Here are 7 films with (11-20) faces with their ionisation energy, band gap and electron affinity. Every value was computed with HSE03, and the runs were done in VASP 6.6.1. The crystal structures were relaxed beforehand with PBEsol.

| crystal | crystal structure | film | ionisation energy (eV) | band gap (eV) | electron affinity (eV) |
|---|---|---|---|---|---|
| Mg2BrCl3(11-20) | P-6m2 | 4.3 Å | 7.768 | 4.7 | 3.109 |
| Zn2TeS(11-20) | P3m1 | 8.1 Å | 5.877 | 2.8 | 3.115 |
| Al3As2P(11-20) | P3m1 | 4.0 Å | 6.117 | 2.5 | 3.581 |
| AlIn2Sb2As(11-20) | P3m1 | 8.9 Å | 5.118 | 1.3 | 3.804 |
| ScAlTeC(11-20) | R3m | 15.2 Å | 4.790 | 0.9 | 3.849 |
| NaCrS2(11-20) | P-3m1 | 7.0 Å | 5.107 | 1.2 | 3.868 |
| Be3Si3SbP5(11-20) | – | 11 Å, Sb at the surface | 5.251 | 0.6 | 4.618 |

There is a general tendency for a larger electron affinity to come with a smaller band gap, with some exceptions. Compare NaCrS2(11-20) with ScAlTeC(11-20): the electron affinity is larger for NaCrS2(11-20) (3.868 eV against 3.849 eV), while the band gap is larger (1.2 eV against 0.9 eV).